## Computed mean nearest-neighbour distance, electron affinity, band gap and ionisation energy of films that contain cadmium

The values below were calculated, not measured. They cover mean nearest-neighbour distance, electron affinity, band gap and ionisation energy for 14 films that contain cadmium and were obtained with r2SCAN in the unnamed plane-wave code.

```
crystal	crystal structure	film	mean nearest-neighbour distance (Å)	electron affinity (eV)	band gap (eV)	ionisation energy (eV)
MgCdO2(10-10)	R-3m	5.4 Å	1.9872	3.4	0.7	4.094
MgZnCdP2(11-20)	–	8 Å, Cd at the surface	2.4956	3.8	0.7	4.474
Ga4CdBi4S(010)	R3m	4.4 Å	2.5922	3.6	1.1	4.721
CdTe(10-10)	P3_121	17.0 Å	2.7911	3.9	1.0	4.863
CdO(001)	rock salt	14.1 Å	2.3470	4.7	0.2	4.979
Zn4CdTeSe4(010)	Imm2	6.2 Å	2.4642	3.7	1.5	5.178
Mg2ZnCdO4(010)	Amm2	12.0 Å	1.9592	4.2	1.5	5.632
MgZn3Cd2O6(10-10)	P31m	10.2 Å	1.9631	4.4	1.5	5.858
ZnCd2Se2S(100)	I-4m2	6.3 Å	2.4718	3.9	2.0	5.868
HfCdO3(11-20)	R3c	5.5 Å	2.0287	3.6	2.5	6.167
ZnCd2S3(100)	C2	6.0 Å	2.3630	3.9	2.4	6.220
Mg2CdSeS2(010)	Cmc2_1	10.7 Å	2.4368	3.5	2.9	6.405
Zn3CdS4(11-20)	–	8 Å, S at the surface	2.3050	3.7	2.8	6.448
Cd3Br2F4(111)	–	10 Å, Br at the surface	2.3944	4.9	2.7	7.537
```

Of the crystals listed, Mg2CdSeS2(010) had the largest band gap, 2.9 eV, and CdO(001) the smallest band gap, 0.2 eV. Where the band gap was larger, the ionisation energy was mostly higher too. The comparison of Ga4CdBi4S(010) with CdO(001) ran the other way. With 1.1 eV against 0.2 eV, Ga4CdBi4S(010) had the larger band gap, yet its ionisation energy of 4.721 eV was lower than the 4.979 eV of CdO(001). Likewise, Mg2CdSeS2(010) had a larger band gap than Cd3Br2F4(111) (2.9 eV against 2.7 eV), while the ionisation energy of Mg2CdSeS2(010) (6.405 eV) was lower than that of Cd3Br2F4(111) (7.537 eV). Averaged over the 5 crystals that contain sulfur, the band gap was 2.2 eV. For the rest it was 1.4 eV.